Table of formation energy, maximum zone-centre phonon frequency without LO shift and minimum optical phonon frequency for crystals that contain arsenic

This table gives the formation energy, maximum zone-centre phonon frequency without LO shift and minimum optical phonon frequency of 15 crystals that contain arsenic. The values come from PET-OMat-S calculations run in UPET 0.3.1.

| crystal | formation energy (eV/atom) | max. phonon at Γ, no LO shift (cm⁻¹) | min. optical phonon at Γ (cm⁻¹) |
|---|---|---|---|
| AlIn5As3N3 (P3m1) | 0.0371 | 505.7 | 27 |
| GaIn3As4 (Cm) | -0.2467 | 229.0 | 41 |
| PdAs2 (C2/c) | -0.2643 | 249.2 | 71 |
| Ga6AsP5 (C222) | -0.4023 | 362.0 | 86 |
| Al4SbAs2P (Cm) | -0.3990 | 403.1 | 61 |
| GaIn3Bi3As (Pmm2) | 0.0003 | 181.1 | 21 |
| TiCoAs (half-Heusler) | -0.8351 | 274.1 | 243 |
| InTlAsP (Pmm2) | -0.0259 | 273.9 | 42 |
| AlIn3As4 (Cm) | -0.2878 | 316.6 | 43 |
| Mg4SiSn3As8 (P3m1) | -0.2324 | 388.5 | 17 |
| Ga4SbAs2N (Pm) | -0.1251 | 496.1 | 56 |
| Ga3In4AsN6 (R3m) | -0.0409 | 649.3 | 18 |
| In2AsP (I-42d) | -0.2293 | 300.2 | 58 |
| Al6AsP2N3 (P31m) | -0.6473 | 638.8 | 138 |
| Ca6AsPN2 (P4/mmm) | -1.0783 | 489.4 | 79 |

The formation energy and the minimum optical phonon frequency tend to move in opposite directions. Where the formation energy is higher, the minimum optical phonon frequency is mostly lower. InTlAsP and Mg4SiSn3As8 go against this tendency. InTlAsP has the higher formation energy of the two (-0.0259 eV/atom against -0.2324 eV/atom). Yet its minimum optical phonon frequency is higher (42 cm⁻¹ against 17 cm⁻¹).

Likewise, Ga4SbAs2N runs against the tendency when compared with GaIn3As4. Its formation energy of -0.1251 eV/atom is higher than the -0.2467 eV/atom of GaIn3As4. Its minimum optical phonon frequency of 56 cm⁻¹ is higher than the 41 cm⁻¹ of GaIn3As4. Among these crystals, the formation energy is highest for AlIn5As3N3 (0.0371 eV/atom). It is lowest for Ca6AsPN2 (-1.0783 eV/atom). A mean formation energy of -0.1133 eV/atom holds for the 7 crystals that contain indium. The remaining crystals give a mean of -0.4980 eV/atom.